Calculations with PBE in the unnamed plane-wave code give the volume per atom and band gap of the 12 crystals that contain oxygen listed below.

| crystal | structure | volume per atom (Å³) | band gap (eV) |
|---|---|---|---|
| TiP2O7 | P2_1 | 13.6 | 2.79 |
| Ru2SnPbO6 | P4/mmm | 12.6 | 0.00 |
| TaO2 | Pbca | 10.9 | 0.00 |
| YAgO2 | P6_3/mmc | 16.8 | 2.50 |
| ZrTiO4 | P2/c | 13.1 | 2.78 |
| HfRuPb2O6 | P4mm | 13.6 | 0.00 |
| YGa3O6 | R3 | 11.1 | 2.66 |
| Zr2GeO6 | Immm | 10.6 | 0.76 |
| SrRuO3 | Pnma | 12.4 | 0.00 |
| Mg4SiGeO8 | I-4 | 12.1 | 3.60 |
| BaLiLuTeO6 | F-43m | 12.6 | 2.86 |
| Be3HgO4 | Amm2 | 10.1 | 1.24 |

Averaged over the 3 crystals that contain ruthenium, the band gap is 0.00 eV. For the remaining crystals it is 2.13 eV. In this table, the band gap and the volume per atom show no clear relation.

Band gaps calculated with PBE are usually smaller than measured ones. Compared with measurement, PBE usually overestimates volumes slightly and therefore underestimates densities slightly.